Computed density and volume per atom of crystals that contain oxygen

Below are 9 crystals that contain oxygen. For each one, the table shows the density and volume per atom that come out of our PET-OMat-S calculations in UPET.

```
crystal,density (g/cm³),volume per atom (Å³)
SiO2 (P6_3/mmc),1.924,17.3
LaTi2TaO8 (I-4m2),5.610,13.4
LiYO2 (P2_1/c),4.035,13.2
La2LuAlO6 (R-3),7.410,12.9
Sr2MgReO6 (Fm-3m),6.309,12.7
CaMnO2 (R-3m),4.159,12.7
BaLi2Ta2O7 (I4/mmm),6.936,12.5
GaInO3 (I4/mcm),6.832,11.3
TaAlO4 (I4_1md),7.107,10.6
```

The table shows a clear tendency. Crystals whose volume per atom is larger mostly have a density that is lower. La2LuAlO6 breaks this: its volume per atom is 12.9 Å³ against 11.3 Å³ for GaInO3, so it has the larger volume per atom, yet its density of 7.410 g/cm³ is higher than the 6.832 g/cm³ of GaInO3. Why is La2LuAlO6 denser than GaInO3 when its volume per atom is larger? It comes down to mass. The mean atomic mass of La2LuAlO6 is 57.58 u, while that of GaInO3 is 46.51 u, and density is mass over volume per atom.